## Table: mean nearest-neighbour distance and minimum direct gap of crystals of space group P-4m2

This table covers 13 crystals of space group P-4m2. It shows mean nearest-neighbour distance and minimum direct gap. These were computed with HSE06, using the unnamed plane-wave code. The mean atomic mass does not depend on the method. It follows from the formula.

| crystal | mean nearest-neighbour distance (Å) | minimum direct gap (eV) | mean atomic mass (u) |
|---|---|---|---|
| B2AsN | 1.772 | 0.65 | 27.6 |
| MgCdSe2 | 2.600 | 2.43 | 73.7 |
| HgPbSe2 | 2.765 | 1.32 | 141.4 |
| Zn2SeS | 2.389 | 2.68 | 60.4 |
| Zn2SeO | 2.184 | 1.48 | 56.4 |
| HgPbS2 | 2.653 | 1.64 | 118.0 |
| Cd2SeO | 2.384 | 0.87 | 79.9 |
| Al3AgAs2Se2 | 2.467 | 2.06 | 62.1 |
| Ga3CuP2Te2 | 2.460 | 1.14 | 73.7 |
| HgPbTe2 | 2.938 | 1.35 | 165.7 |
| Ga3CuAs2Se2 | 2.442 | 0.94 | 72.6 |
| MgCdS2 | 2.478 | 3.14 | 50.2 |
| LiGa3As2Se2 | 2.458 | 1.62 | 65.5 |

Compare mean atomic mass and mean nearest-neighbour distance. In most cases, the crystal with the higher mean atomic mass also has the larger mean nearest-neighbour distance. The tendency does not hold for Cd2SeO and MgCdS2. The mean atomic mass is 79.9 u for Cd2SeO and 50.2 u for MgCdS2. The mean nearest-neighbour distance is 2.384 Å for Cd2SeO and 2.478 Å for MgCdS2, so smaller for Cd2SeO. The largest mean nearest-neighbour distance in the table belongs to HgPbTe2. The smallest belongs to B2AsN.